# Computed elastic constant C11 and bulk modulus for crystals of space group Pm-3

SevenNet-l3i5 calculations performed in SevenNet provide the elastic constant C11 and bulk modulus of the 9 crystals of space group Pm-3 collected here.

| crystal | C11 (GPa) | bulk modulus (GPa) |
|---|---|---|
| V6NiSn | 185.41 | 154.2 |
| V6NiGe | 225.16 | 182.1 |
| V6FeAu | 234.22 | 175.7 |
| V6NiSi | 248.61 | 182.8 |
| Ta6CuAu | 296.97 | 189.3 |
| Ta6AlSi | 304.66 | 175.7 |
| Ta6AuPd | 311.86 | 203.6 |
| Ta6FeNi | 346.57 | 213.3 |
| Cr6FeNi | 346.94 | 236.5 |

A higher elastic constant C11 is, for most entries, accompanied by a higher bulk modulus. This does not apply to every pair. Ta6AlSi has a higher elastic constant C11 than V6NiSi (304.66 GPa and 248.61 GPa) and nevertheless a lower bulk modulus (175.7 GPa and 182.8 GPa). Descending the group gives V6NiSi 248.61 GPa, V6NiGe 225.16 GPa, V6NiSn 185.41 GPa, that is, an elastic constant C11 that diminishes with every step. Averaged over the 4 crystals that contain vanadium, the elastic constant C11 is 223.35 GPa. For the remaining crystals the mean is 321.40 GPa. The highest elastic constant C11 in the table belongs to Cr6FeNi (346.94 GPa), the lowest elastic constant C11 to V6NiSn (185.41 GPa).